### Computed band gap and maximum zone-centre phonon frequency without LO shift across crystals that contain aluminium

For 10 crystals that contain aluminium, the band gap and maximum zone-centre phonon frequency without LO shift were calculated with WC using GPAW, and the table gives the results.

| crystal | structure | band gap (eV) | max. phonon at Γ, no LO shift (cm⁻¹) |
|---|---|---|---|
| AlInSbAs | Pmm2 | 0.21 | 325 |
| AlIn3As4 | P-43m | 0.18 | 328 |
| Al3Sn | Pm-3n | 0.00 | 330 |
| BaAlGe | P-6m2 | 0.00 | 341 |
| AlAs | zinc blende | 1.34 | 354 |
| Ga3AlAs4 | P-43m | 0.68 | 354 |
| AlInAsP | Pmm2 | 1.01 | 401 |
| Al3AsP2 | P3m1 | 1.22 | 434 |
| AlP | zinc blende | 1.46 | 435 |
| LaAlO3 | cubic perovskite | 3.44 | 679 |

The maximum zone-centre phonon frequency without LO shift and the band gap mostly rise together across the table. BaAlGe and AlInSbAs run against this tendency: BaAlGe has the higher maximum zone-centre phonon frequency without LO shift (341 cm⁻¹ against 325 cm⁻¹), yet its band gap is smaller, 0.00 eV against 0.21 eV.